The table lists the minimum optical phonon frequency, maximum zone-centre phonon frequency without LO shift and density of 9 crystals of space group P4/mmm, calculated with MACE-MPA-0 in MACE 0.3.16.

\begin{tabular}{lrrr}
\hline
crystal & min. optical phonon at Γ (cm⁻¹) & max. phonon at Γ, no LO shift (cm⁻¹) & density (g/cm³) \\
\hline
Nb2FeRu & 101 & 224 & 9.27 \\
NaLaTi2O6 & -40 & 781 & 4.91 \\
La2TiAlSe6 & -61 & 315 & 5.70 \\
NaLaTi2S6 & -106 & 360 & 3.49 \\
Nd2VZnO6 & -122 & 675 & 6.91 \\
Ba4CaSn5O15 & -127 & 751 & 6.56 \\
ScPb2SbO6 & -134 & 735 & 8.13 \\
BaCaO2 & -179 & 336 & 4.71 \\
TaInGe2O6 & -292 & 773 & 6.47 \\
\hline
\end{tabular}

The density is highest for Nb2FeRu and lowest for NaLaTi2S6, at 9.27 g/cm³ and 3.49 g/cm³. The density does not follow the maximum zone-centre phonon frequency without LO shift in any clear way here. For the 3 crystals that contain lanthanum, the mean density is 4.70 g/cm³. For the rest it is 7.01 g/cm³. Imaginary frequencies appear in the table with a negative sign. Each one means that the structure, as given, is not stable.